Below are minimum direct gaps for 9 crystals that contain oxygen, as obtained from calculations with WC in GPAW. The geometries were taken from a previous relaxation with PBEsol. Unlike the other columns, the mean atomic mass does not come from the calculations but from the formula.

| crystal | structure | mean atomic mass (u) | minimum direct gap (eV) |
|---|---|---|---|
| GaCuO2 | P6_3/mmc | 41.3 | 1.7 |
| SnPbO3 | cubic perovskite | 74.8 | 2.1 |
| Li8ZrO6 | R-3 | 16.2 | 5.2 |
| AlB2BiO6 | C2 | 35.4 | 4.4 |
| Ta2NbVO10 | Cm | 47.6 | 1.2 |
| Li4TiO4 | Cmcm | 15.5 | 4.7 |
| SiGeO4 | Pmn2_1 | 27.5 | 2.9 |
| NbSbO4 | Cmmm | 46.4 | 0.4 |
| HfSnO4 | Cmmm | 60.2 | 2.3 |

A higher mean atomic mass mostly goes with a smaller minimum direct gap in this table. The tendency does not hold for SnPbO3 compared with NbSbO4. With mean atomic mass values of 74.8 u and 46.4 u, their minimum direct gaps are 2.1 eV and 0.4 eV, so the minimum direct gap of SnPbO3 is larger. Li8ZrO6 has the largest minimum direct gap, at 5.2 eV. NbSbO4 has the smallest, at 0.4 eV.